Calculations with MACE at the MACE-MPA-0 level have now been completed for 18 crystals of space group I4/mcm, and the table gives their maximum zone-centre phonon frequency without LO shift, mean nearest-neighbour distance and formation energy. Unlike the other columns, the mean atomic mass comes from the formula and not from the calculations.

```
crystal,"max. phonon at Γ, no LO shift (cm⁻¹)",mean nearest-neighbour distance (Å),formation energy (eV/atom),mean atomic mass (u)
GaBiO3,654,2.09,-1.5865,65.3
CaRuO3,661,2.07,-1.9131,37.8
MgGeO3,814,1.95,-2.0085,29.0
SrRuO3,594,2.12,-1.9188,47.3
GaInS3,367,2.48,-0.1425,56.1
Zr2Ga,161,2.82,-0.4737,84.1
CaPbO3,682,2.23,-1.7954,59.1
Ba4NaBi3O,281,2.92,-1.2530,135.0
LaLuO3,743,2.22,-3.6145,72.4
TlS,283,2.81,-0.2165,118.2
Co2Ir,243,2.34,0.4079,103.4
AgAs2,202,2.52,0.2771,85.9
CaZrO3,791,2.18,-3.3423,35.9
LaScO3,712,2.16,-3.6354,46.4
MgHfO3,912,2.11,-3.0110,50.2
SrPbO3,640,2.27,-1.8589,68.6
LuBiO3,845,2.27,-1.8402,86.4
SrCu2P2O6,984,1.74,-1.4561,33.9
```

At 984 cm⁻¹, the maximum zone-centre phonon frequency without LO shift of SrCu2P2O6 is the highest in the set, while Zr2Ga comes lowest with 161 cm⁻¹. Crystals with a higher maximum zone-centre phonon frequency without LO shift mostly have a smaller mean nearest-neighbour distance, though not in every case. The trend does not hold for LuBiO3 and GaBiO3. Although LuBiO3 has the higher maximum zone-centre phonon frequency without LO shift (845 cm⁻¹ against 654 cm⁻¹), its mean nearest-neighbour distance is larger: 2.27 Å against 2.09 Å. The 13 crystals that contain oxygen have a mean maximum zone-centre phonon frequency without LO shift of 716 cm⁻¹, and the others one of 251 cm⁻¹.